Below are the Grüneisen parameter, shear modulus, band gap and entropy at 298 K of 10 crystals of three elements. All values come from calculations with r2SCAN in VASP.

| crystal | structure | Grüneisen parameter at 300 K | shear modulus (GPa) | band gap (eV) | entropy at 298 K (J/(K·mol of atoms)) |
|---|---|---|---|---|---|
| NiIrSi4 | P4/mmm | 1.73 | 55.78 | 0.0 | 22.9 |
| CaHgO2 | R-3m | 0.86 | 16.01 | 2.6 | 27.0 |
| Sc2AlN3 | P-3m1 | 1.81 | 158.95 | 0.8 | 13.9 |
| Al3GaO6 | R3 | 1.35 | 148.35 | 5.7 | 11.3 |
| In2SbAs | R3m | 0.73 | 24.60 | 0.0 | 41.0 |
| IrSbTe | P2_13 | 1.50 | 88.89 | 0.9 | 34.2 |
| Al6AsN5 | P31m | 0.84 | 105.21 | 3.5 | 12.9 |
| ZrNiSi | Pnma | 1.69 | 107.12 | 0.0 | 25.7 |
| GaCuSe2 | I-42d | 1.05 | 32.39 | 0.6 | 36.1 |
| Ba5Se4S | Immm | 1.40 | 23.45 | 2.4 | 44.7 |

In general, a higher shear modulus goes with a lower entropy at 298 K in this table. The tendency does not hold for In2SbAs and CaHgO2. Of the two, In2SbAs has the higher shear modulus (24.60 GPa against 16.01 GPa), while its entropy at 298 K is higher: 41.0 J/(K·mol of atoms) against 27.0 J/(K·mol of atoms).